Table of onset of strong absorption and volume per atom, crystals that contain oxygen

For 19 crystals that contain oxygen, the onset of strong absorption and volume per atom were calculated in VASP with PBEsol. The results are tabulated here. Mean atomic mass is taken from the formula, not from the calculations. The results do not establish that every crystal can be made. Some of them exist only on paper.

| crystal | structure | mean atomic mass (u) | onset of absorption above 10 per μm (eV) | volume per atom (Å³) |
|---|---|---|---|---|
| Li3TaO4 | I-43m | 33 | 5.11 | 9.260 |
| LaLu4Y3O12 | Pm | 65 | 4.75 | 13.561 |
| Zn2SiO4 | I-42d | 32 | 4.37 | 11.373 |
| TaNbIn2O8 | P2 | 53 | 3.86 | 12.084 |
| NaNbO3 | P4mm | 33 | 3.40 | 12.349 |
| ZrWMoO8 | Cm | 45 | 3.30 | 16.635 |
| ZrMo2O8 | C2/m | 37 | 3.27 | 16.428 |
| TeO2 | P4_12_12 | 53 | 3.05 | 14.423 |
| CuCNO | P6_3mc | 26 | 3.05 | 11.911 |
| BaTi2PbO6 | P4mm | 54 | 2.92 | 12.489 |
| K2TaNbO6 | R3m | 45 | 2.87 | 12.737 |
| HfGeO3 | cubic perovskite | 60 | 2.54 | 13.320 |
| LaTaSn2O6 | Fm-3m | 65 | 2.52 | 15.684 |
| Ba3CdO4 | Amm2 | 74 | 2.39 | 19.561 |
| V2MoO8 | Cmm2 | 30 | 2.33 | 12.836 |
| TiNiO3 | R-3 | 31 | 2.10 | 9.807 |
| W3MoO12 | I4mm | 52 | 1.83 | 13.936 |
| VAuO3 | R-3 | 59 | 1.23 | 11.821 |
| Mn3WO6 | R-3 | 44 | 0.96 | 11.574 |

The onset of strong absorption and the mean atomic mass show no consistent connection here. Mn3WO6 sits at the bottom in onset of strong absorption with 0.96 eV. Li3TaO4 sits at the top with 5.11 eV.